This section turns to 9 point defects in crystals that contain nitrogen, whose maximum gap near the Fermi level and maximum atomic spin moment were computed with SCAN as implemented in VASP and are listed in the table that follows. Structural relaxation had been performed earlier with PBE, and the resulting crystal structures were used as they were.

```
crystal,crystal structure,defect,max. gap near the Fermi level (eV),max. spin moment of an atom (μB)
Si3N4,I-43d,"Ga-doped, cell of 28 atoms",4.4,0.08
LiYNCl,R3m,"H interstitial, cell of 29 atoms",3.2,0.17
AlN,P6_3/mmc,"N interstitial, cell of 49 atoms",2.5,0.29
Si3Ge3N8,R3,"N vacancy (next to 3 Ge), cell of 27 atoms",1.6,0.13
ScAlN2,P3m1,"Ge-doped, cell of 36 atoms",1.3,0.29
AlGa5N6,P31m,"Al interstitial, cell of 37 atoms",1.1,0.20
HfGeSn2N4,Cm,"V-doped, cell of 32 atoms",0.8,0.87
MgSiN2,P3m1,"C-doped, cell of 36 atoms",0.5,0.36
YScAlN3,Pm,"Al vacancy (6-fold site), cell of 23 atoms",0.5,0.44
```

Within this set, V-doped HfGeSn2N4 has the largest maximum atomic spin moment, at 0.87 μB, whereas Ga-doped Si3N4 has the smallest maximum atomic spin moment, at 0.08 μB. As a rough tendency, rather than a strict rule, the maximum gap near the Fermi level is smaller for those crystals whose maximum atomic spin moment is larger. An exception can be seen in the N interstitial in AlN compared with the Al interstitial in AlGa5N6, since the N interstitial in AlN has a larger maximum atomic spin moment (0.29 μB as opposed to 0.20 μB) but a larger maximum gap near the Fermi level (2.5 eV as opposed to 1.1 eV).